# Calculated outward shift of the neighbours, maximum shift of a host atom and density of states near the Fermi level of point defects in crystals that contain nitrogen

Below you will find 14 point defects in crystals that contain nitrogen, each with its outward shift of the neighbours, maximum shift of a host atom and density of states near the Fermi level. These numbers were calculated, not measured: the method is PBEsol, and the program is VASP 6.6.1.

```
crystal    crystal structure                                                                         defect  mean outward shift of neighbours (Å)  max. shift of a host atom (Å)  DOS within 0.4 eV of the Fermi level (states/eV per atom)
TaNb2CN2               P-6m2  Nb-on-Ta antisite, +1.5% biaxial strain in the (0001) plane, cell of 24 atoms                                  0.01                           0.01                                                       0.40
W2Mo3N5                P-6m2                               W-on-Mo antisite (site 1 of 2), cell of 40 atoms                                 −0.02                           0.02                                                       0.54
VMoN2                  P-3m1                                             Mo-on-V antisite, cell of 36 atoms                                  0.05                           0.05                                                       0.45
Hf4AlGaN2              P-6m2                                                   Al vacancy, cell of 31 atoms                                 −0.01                           0.06                                                       0.40
TiMoCN                  P3m1                               C-on-N antisite (next to 6 Mo), cell of 32 atoms                                 −0.03                           0.08                                                       0.36
HfTi2N3                P-3m1                                                   Hf vacancy, cell of 23 atoms                                  0.06                           0.10                                                       0.34
Zr2Hf2CN3               R-3m                                                   Zr vacancy, cell of 31 atoms                                  0.09                           0.10                                                       0.24
Ta2NbN3                  P-6                                     Ta vacancy (6-fold site), cell of 35 atoms                                  0.07                           0.10                                                       0.20
ZrTiN2                  R-3m                                                    N vacancy, cell of 27 atoms                                  0.09                           0.12                                                       0.39
ZrTiNbN3                Imm2                                                   Nb vacancy, cell of 29 atoms                                  0.07                           0.13                                                       0.37
AlInSbN                  R3m                                            In-on-Al antisite, cell of 28 atoms                                  0.13                           0.20                                                       0.26
Ta3CN2                  Pmm2                                     Ta vacancy (site 1 of 4), cell of 23 atoms                                  0.14                           0.23                                                       0.33
Al3InPN3                  Cm                              In-on-Al antisite (site 1 of 3), cell of 24 atoms                                  0.12                           0.26                                                       0.12
AlGa3AsN3               P3m1                                     Ga vacancy (next to 4 N), cell of 31 atoms                                  0.14                           0.57                                                       0.10
```

The maximum shift of a host atom runs from 0.01 Å for the Nb-on-Ta antisite in TaNb2CN2 up to 0.57 Å for the Ga vacancy in AlGa3AsN3. Crystals with a larger maximum shift of a host atom mostly have a larger outward shift of the neighbours as well. Here is one case that does not fit: the maximum shift of a host atom is 0.08 Å for the C-on-N antisite in TiMoCN and 0.01 Å for the Nb-on-Ta antisite in TaNb2CN2, while the outward shift of the neighbours is −0.03 Å for the C-on-N antisite in TiMoCN and 0.01 Å for the Nb-on-Ta antisite in TaNb2CN2, so the C-on-N antisite in TiMoCN has the smaller outward shift of the neighbours of the two. The 4 crystals that contain aluminium have a mean maximum shift of a host atom of 0.27 Å. For the others, the mean is 0.09 Å.